Entries: 11 crystals of space group I4/mcm. Columns: density and mean nearest-neighbour distance, as calculated with MACE-MPA-0 in MACE. Unlike the other columns, the mean atomic mass needs no calculation: the formula fixes it.

| crystal | density (g/cm³) | mean nearest-neighbour distance (Å) | mean atomic mass (u) |
|---|---|---|---|
| GaS | 3.9 | 2.5074 | 51 |
| InAgI2 | 5.6 | 3.0924 | 119 |
| Ta2Ni | 14.8 | 2.5798 | 140 |
| GaTe | 5.7 | 2.8573 | 99 |
| TiSb2 | 7.5 | 2.8977 | 97 |
| GaSe | 5.1 | 2.6444 | 74 |
| TiV4Si3 | 5.2 | 2.4671 | 42 |
| LaTiO3 | 6.3 | 2.1150 | 47 |
| CuRh2 | 10.8 | 2.4493 | 90 |
| AuPb2 | 12.6 | 3.0741 | 204 |
| SrTaNO2 | 7.8 | 2.1675 | 63 |

The mean nearest-neighbour distance ranges from 2.1150 Å for LaTiO3 to 3.0924 Å for InAgI2. The mean atomic mass and the mean nearest-neighbour distance tend to rise together, with some exceptions. Ta2Ni and TiSb2 run against this: Ta2Ni has the higher mean atomic mass (140 u against 97 u), yet its mean nearest-neighbour distance is smaller, 2.5798 Å against 2.8977 Å. GaS and CuRh2 give one more exception. Although the mean atomic mass of CuRh2 is higher (90 u compared with 51 u), the mean nearest-neighbour distance of CuRh2 is smaller: 2.4493 Å compared with 2.5074 Å for GaS. Replacing one element by the next one down its group raises the mean nearest-neighbour distance at every step: GaS 2.5074 Å, GaSe 2.6444 Å, GaTe 2.8573 Å.